Listed below are 15 films that contain molybdenum and their work function, density of states near the Fermi level and surface energy, each computed in CP2K 2026.2 with PBE.

\begin{tabular}{lrrrrr}
\hline
crystal & crystal structure & film & work function (eV) & DOS within 0.2 eV of the Fermi level (states/eV per atom) & surface energy (J/m²) \\
\hline
MoGe2(101) & I4/mmm & 12.4 Å & 4.9 & 0.517 & 1.50 \\
W4Mo(010) & Fmmm & 9.0 Å & 4.9 & 0.805 & 3.21 \\
NbMo(010) & Cmmm & 6.9 Å & 4.9 & 1.053 & 2.59 \\
CoMoSi(100) & Pnma & 12.1 Å & 4.8 & 0.963 & 3.08 \\
VMoAs2(10-10) & P-3m1 & 11.4 Å & 4.6 & 0.781 & 1.30 \\
MoN(10-10) & P6\_3/mmc & 7.4 Å & 4.6 & 0.624 & 2.09 \\
W3MoSi8(010) & Cmmm & 11.8 Å & 4.6 & 0.477 & 2.49 \\
WMoSi4(100) & C2/m & 7.9 Å & 4.5 & 0.544 & 2.38 \\
Ta2WMoSi8(010) & Cmm2 & 4.0 Å & 4.5 & 0.932 & 2.18 \\
Ta3Co2Mo(110) & Fmm2 & 6.4 Å & 4.4 & 1.194 & 2.87 \\
TiAl4Mo(100) & P2/m & 6.1 Å & 4.3 & 0.633 & 1.66 \\
MoSiGe(001) & Cmcm & 11.6 Å & 4.2 & 0.575 & 1.86 \\
Mo2C(11-20) & P-3m1 & 6.1 Å & 4.1 & 0.898 & 2.98 \\
RuMo(11-20) & WC type & 4.2 Å & 3.8 & 1.342 & 2.60 \\
RuMoP(10-10) & P-62m & 21.0 Å & 3.8 & 0.913 & 2.48 \\
\hline
\end{tabular}

No clear relation between density of states near the Fermi level and work function is apparent in this table.